So what's in the table: 19 crystals that contain tellurium, with elastic constant C12 and minimum optical phonon frequency for each, worked out using MACE-MPA-0+D3(BJ) in MACE 0.3.16.

```
crystal       structure  C12 (GPa)  min. optical phonon at Γ (cm⁻¹)
WMoTe2S2          P-6m2         27                             16.3
NbAg3Te3Se          R3m         19                             16.8
MoTeSe            P-6m2         34                             20.5
Mg2Zn4Te3Se3       P3m1         40                             22.9
ZnHgTeSe            R3m         34                             26.0
Mg2ZnTe2S          P3m1         35                             26.7
LaAlTe3            P3m1         17                             31.3
ZnSnTe2             R3m         26                             31.5
InGeTe3             R-3         32                             34.3
Al2CdTe4         spinel         48                             40.1
GaInTe2             R3m         23                             40.9
BiAsTe2S            R3m         17                             41.1
InSbTe2Se           R3m         31                             43.8
AlAgTe2            P3m1         46                             55.9
SbAsTe2Se           R3m         23                             57.2
SbAsTeSe2           R3m         32                             65.8
Mg2TeSe            R-3m         36                             81.5
KGdTeSe             R3m         15                             92.3
Li2SnTeO6            R3         67                            180.9
```

There's no obvious trend connecting elastic constant C12 with minimum optical phonon frequency in these data. Li2SnTeO6 has the highest minimum optical phonon frequency here, 180.9 cm⁻¹. At the other end is WMoTe2S2, with 16.3 cm⁻¹.